For this screening we calculated the bulk modulus and Young's modulus of 12 crystals of space group P1 using SevenNet-0 as implemented in SevenNet 0.13.0, and the results are collected in the table. One column, the mean atomic mass, is simply worked out from the formula rather than calculated. These results don't show which of the crystals can be made in practice, and a few of them exist only on paper.

| crystal | mean atomic mass (u) | bulk modulus (GPa) | Young's modulus (GPa) |
|---|---|---|---|
| YInSiGeO7 | 38 | 125.92 | 126.36 |
| ScNb2VB4 | 41 | 203.75 | 209.89 |
| ZrHf3O8 | 63 | 166.84 | 222.57 |
| Al3In5O12 | 42 | 157.71 | 177.04 |
| SiGe2SnO8 | 35 | 23.93 | 42.08 |
| BaSr3In4O10 | 57 | 98.00 | 107.80 |
| NaLi7HfO6 | 23 | 72.58 | 104.97 |
| Ge3Se5O | 70 | 25.19 | 30.54 |
| TiSi2GeN4O2 | 26 | 104.65 | 141.12 |
| SiGeSnO6 | 35 | 28.81 | 48.77 |
| Sc2AlGa4InO12 | 35 | 141.19 | 132.48 |
| Sc2GaInO6 | 37 | 117.81 | 118.13 |

The highest bulk modulus belongs to ScNb2VB4 and the lowest bulk modulus to SiGe2SnO8, with 203.75 GPa and 23.93 GPa respectively. As a rule, though not without exceptions, a crystal with a higher Young's modulus in this table also has a higher bulk modulus. Compare TiSi2GeN4O2 with YInSiGeO7: the Young's modulus is higher for TiSi2GeN4O2 (141.12 GPa against 126.36 GPa), while the bulk modulus is lower (104.65 GPa against 125.92 GPa). The mean bulk modulus is 61.70 GPa among the 5 crystals that contain germanium and 136.84 GPa among the rest.